**Crystals that contain sulfur: calculated bulk modulus and elastic constant C13**

The bulk modulus and elastic constant C13 given below for 10 crystals that contain sulfur come from calculations with Stillinger-Weber in LAMMPS 22 Jul 2025.

```
crystal	structure	bulk modulus (GPa)	C13 (GPa)
Zn3Hg2S5	R3m	86	63.2
Zn3Hg3SeS5	P3m1	81	59.3
Zn6Te3Se2S	P3m1	83	51.6
Hg4TeS3	P-4m2	59	51.3
CdHg7Te2S6	P3m1	59	43.5
Hg2SeS	P6_3mc	59	42.1
Hg2TeS	R3m	51	39.0
Cd3TeS2	I-4m2	53	38.3
Hg6Te5S	P-4m2	46	38.1
Cd6Te5S	P-4m2	45	33.9
```

On the whole, crystals with a higher elastic constant C13 also tend to have a higher bulk modulus, although the trend is not without exceptions. Zn3Hg3SeS5 and Zn6Te3Se2S go against this tendency: with an elastic constant C13 of 59.3 GPa, Zn3Hg3SeS5 exceeds Zn6Te3Se2S (51.6 GPa) in this respect, yet its bulk modulus, 81 GPa, is lower than that of Zn6Te3Se2S, 83 GPa. Zn6Te3Se2S and Hg4TeS3 have nearly the same elastic constant C13 (51.6 GPa and 51.3 GPa), yet their bulk modulus differs clearly, 83 GPa against 59 GPa. Averaged over the 3 crystals that contain zinc, the bulk modulus is 83 GPa, whereas the remaining crystals average 53 GPa. The highest bulk modulus in the table belongs to Zn3Hg2S5, at 86 GPa, while Cd6Te5S has the lowest, at 45 GPa.